**Point defects in crystals that contain nitrogen: defect formation energy and maximum shift of a host atom**

This section reports calculated defect formation energy and maximum shift of a host atom for 12 point defects in crystals that contain nitrogen. All values come from PBEsol calculations carried out in VASP.

| crystal | crystal structure | defect | defect formation energy (eV) | max. shift of a host atom (Å) |
|---|---|---|---|---|
| Ti3N2O3 | Cmcm | O vacancy (3-fold site), cell of 47 atoms | 5.0 | 0.322 |
| MgSnN2 | P-6m2 | Sn vacancy, cell of 31 atoms | 6.9 | 0.146 |
| Al4In2P5N | Cm | P-on-Al antisite (site 3 of 4), cell of 24 atoms | 2.2 | 0.124 |
| ZrHfN2 | P-3m1 | Hf vacancy, cell of 31 atoms | 4.5 | 0.103 |
| Al2GaIn3N6 | P3m1 | Al-on-In antisite (site 3 of 3), cell of 36 atoms | -3.3 | 0.257 |
| GaAlN2 | P3m1 | N vacancy (next to 1 Al and 3 Ga), +0.5% biaxial strain in the (0001) plane, cell of 35 atoms | 4.4 | 0.093 |
| Ga2PN | R3m | N interstitial, cell of 29 atoms | 2.0 | 0.686 |
| SiGe5N8 | Pm | Cu interstitial, cell of 29 atoms | 3.3 | 0.477 |
| Ti2AlN | P6_3/mmc | Al interstitial, cell of 33 atoms | 3.3 | 0.839 |
| HfTi2N3 | P-3m1 | Ti vacancy, cell of 23 atoms | 3.7 | 0.096 |
| TiTaCN | R3m | Ti vacancy, cell of 27 atoms | 4.3 | 0.127 |
| TaVN2 | P-6 | Ta-on-V antisite (site 1 of 3), cell of 36 atoms | -0.3 | 0.049 |

There is no evident trend linking the maximum shift of a host atom to the defect formation energy across these entries. Among the crystals that contain gallium, 3 in all, the mean defect formation energy comes to 1.0 eV, whereas the other entries give a mean of 3.7 eV. All defects are taken as neutral, with energies referred to exchange of atoms with the pure elements.